## Distance to the site's neighbours and substitution energy for a set of carbon-doped crystals

The table lists the distance to the site's neighbours and substitution energy of 7 carbon-doped crystals, as calculated with PBEsol in VASP.

| crystal | crystal structure | defect | mean distance to neighbours (Å) | substitution energy (eV) |
|---|---|---|---|---|
| Ta5NbN6 | Pmm2 | C-doped, cell of 24 atoms | 2.214 | 1.9 |
| TaN | NiAs type | C-doped, −1.5% biaxial strain in the (0001) plane, cell of 36 atoms | 2.208 | 1.7 |
| Sc4AlN5 | I4/m | C-doped, cell of 30 atoms | 2.199 | 4.1 |
| Sc3Ga2N5 | C2/m | C-doped, cell of 30 atoms | 2.197 | 3.6 |
| Ti4BS2N | P-3m1 | C-doped, cell of 32 atoms | 2.133 | 1.6 |
| HfTi3N2 | Amm2 | C-doped, cell of 24 atoms | 2.119 | 2.2 |
| Ga2AsP | P-4m2 | C-doped, cell of 32 atoms | 2.019 | 2.5 |

No consistent connection is found here between substitution energy and distance to the site's neighbours. With 4.1 eV, the substitution energy of C-doped Sc4AlN5 is the highest in the table. That of C-doped Ti4BS2N, 1.6 eV, is the lowest.

Only neutral defects are considered, and the exchange of atoms is taken to be with the pure elements.